Comparing density, minimum optical phonon frequency, band gap and maximum zone-centre phonon frequency without LO shift in crystals of space group P3m1

Let me start with what is in the table: 8 crystals of space group P3m1 and their density, minimum optical phonon frequency, band gap and maximum zone-centre phonon frequency without LO shift, each value from an unnamed-code calculation with PBE+D3(BJ).

| crystal | density (g/cm³) | min. optical phonon at Γ (cm⁻¹) | band gap (eV) | max. phonon at Γ, no LO shift (cm⁻¹) |
|---|---|---|---|---|
| W4TeSe7 | 9.62 | 18 | 0.686 | 303.08 |
| Ta2Mo2TeSe7 | 8.10 | 15 | 0.000 | 336.11 |
| Cd2AsBr | 5.09 | 27 | 0.000 | 195.14 |
| Ga4Te2SeS | 5.06 | 20 | 0.250 | 294.28 |
| ZrTiSe2S2 | 4.73 | 34 | 0.000 | 342.37 |
| Ga3InSe2S2 | 4.68 | 20 | 0.943 | 320.34 |
| TiSnSeS3 | 4.56 | 31 | 0.000 | 364.15 |
| TiSeS | 4.54 | 133 | 0.000 | 358.22 |

Nothing in the table has a minimum optical phonon frequency above that of TiSeS, 133 cm⁻¹, or below that of Ta2Mo2TeSe7, 15 cm⁻¹. Broadly, crystals with a higher minimum optical phonon frequency have a lower density, though not every pair follows this. Not every pair fits. With 27 cm⁻¹, Cd2AsBr has a higher minimum optical phonon frequency than Ga3InSe2S2 (20 cm⁻¹), and still its density of 5.09 g/cm³ is higher than that of Ga3InSe2S2, 4.68 g/cm³. Split the table into the 3 crystals that contain titanium and the others, and the mean minimum optical phonon frequency is 66 cm⁻¹ for the first group and 20 cm⁻¹ for the second.